The maximum atomic spin moment, change in volume per atom, gap between filled and empty levels and distance to the site's neighbours of manganese-doped crystals

Here I collect 8 manganese-doped crystals together with their maximum atomic spin moment, change in volume per atom, gap between filled and empty levels and distance to the site's neighbours. All values come from my own PBEsol calculations in VASP.

```
crystal     crystal structure                      defect  max. spin moment of an atom (μB)  change in volume (%)  gap between filled and empty levels (eV)  mean distance to neighbours (Å)
Al2O3                    R-3c  Mn-doped, cell of 40 atoms                               3.6                   1.1                                     0.336                           1.9906
NaYCo4O8                F-43m  Mn-doped, cell of 28 atoms                               2.3                   0.8                                     0.000                           1.9328
Na3AuS2                  R-3c  Mn-doped, cell of 24 atoms                               3.7                   0.7                                     0.794                           2.1946
Li2Cr3TeO8               R-3m  Mn-doped, cell of 28 atoms                               3.6                   0.7                                     0.000                           2.0297
ZnTe                 wurtzite  Mn-doped, cell of 36 atoms                               4.1                   0.4                                     1.086                           2.6625
Si6Ge5Sn                 P3m1  Mn-doped, cell of 36 atoms                               3.0                  -0.7                                     0.000                           2.4852
Sc2Si2O7                 C2/m  Mn-doped, cell of 33 atoms                               3.6                  -1.1                                     0.740                           2.0556
Li4HgP2                  R-3m  Mn-doped, cell of 28 atoms                               3.6                  -2.2                                     0.000                           2.5786
```

Where the gap between filled and empty levels is larger, the maximum atomic spin moment is mostly larger as well.